## Table of minimum optical phonon frequency and product of resistivity and mean free path for crystals that contain sodium

The table lists the minimum optical phonon frequency and product of resistivity and mean free path of 9 crystals that contain sodium, which we calculate with r2SCAN in the unnamed plane-wave code.

```
crystal    structure  min. optical phonon at Γ (cm⁻¹)  resistivity × mean free path (×10⁻¹⁶ Ω m²)
NaIn2    cubic Laves                            33.32                                      12.701
NaAg2    cubic Laves                            61.34                                      13.848
NaAu2    cubic Laves                            57.09                                      15.311
Na2Zn         I4/mcm                            56.72                                      16.432
NaZnGe        P4/nmm                            90.07                                      16.860
NaCdSi        P4/nmm                            82.87                                      17.835
NaMgGe        P4/nmm                           101.99                                      19.067
NaSiSn        P4/nmm                            58.69                                      21.002
NaIn           Fd-3m                           105.06                                      45.591
```

As a tendency, the table pairs a higher minimum optical phonon frequency with a larger product of resistivity and mean free path. NaZnGe and NaSiSn go against this tendency. The minimum optical phonon frequency of NaZnGe is higher (90.07 cm⁻¹ against 58.69 cm⁻¹), yet its product of resistivity and mean free path is smaller (16.860 ×10⁻¹⁶ Ω m² against 21.002 ×10⁻¹⁶ Ω m²). The comparison of NaAg2 with Na2Zn gives a further exception. Although NaAg2 has the higher minimum optical phonon frequency, with 61.34 cm⁻¹ against 56.72 cm⁻¹, its product of resistivity and mean free path (13.848 ×10⁻¹⁶ Ω m²) is smaller than the value for Na2Zn (16.432 ×10⁻¹⁶ Ω m²). The product of resistivity and mean free path is largest for NaIn, at 45.591 ×10⁻¹⁶ Ω m², and smallest for NaIn2, at 12.701 ×10⁻¹⁶ Ω m².